# Crystals of three elements: volumes per atom

The table below lists the volumes per atom of 8 crystals of three elements, as calculated with PBEsol in GPAW. The mean atomic mass is included for reference. It is derived from the formula, not from the calculations.

```json
[
  {"crystal": "Cd3Te2Se (P-3m1)", "mean atomic mass (u)": 112, "volume per atom (Å³)": 25.23},
  {"crystal": "SiSnC2 (R3m)", "mean atomic mass (u)": 43, "volume per atom (Å³)": 13.05},
  {"crystal": "Na5LiTe6 (P-62m)", "mean atomic mass (u)": 74, "volume per atom (Å³)": 30.29},
  {"crystal": "Ge2TeS (P4/mmm)", "mean atomic mass (u)": 76, "volume per atom (Å³)": 22.59},
  {"crystal": "GeSnPb2 (R3m)", "mean atomic mass (u)": 151, "volume per atom (Å³)": 34.35},
  {"crystal": "SiGe3O8 (R-3)", "mean atomic mass (u)": 31, "volume per atom (Å³)": 8.40},
  {"crystal": "Al4CuPt (R-3m)", "mean atomic mass (u)": 61, "volume per atom (Å³)": 16.49},
  {"crystal": "Ni2SiGe (P2_1/m)", "mean atomic mass (u)": 55, "volume per atom (Å³)": 12.51}
]
```

The volume per atom ranges from 8.40 Å³ for SiGe3O8 to 34.35 Å³ for GeSnPb2. A tendency can be seen in the table: a larger volume per atom mostly comes with a higher mean atomic mass. Not every pair follows this pattern. For SiSnC2 the volume per atom is 13.05 Å³ and for Ni2SiGe it is 12.51 Å³, so SiSnC2 has the larger volume per atom, yet the mean atomic mass of SiSnC2, 43 u, is lower than the 55 u of Ni2SiGe. The 3 crystals that contain silicon have a mean volume per atom of 11.32 Å³, while the others have one of 25.79 Å³.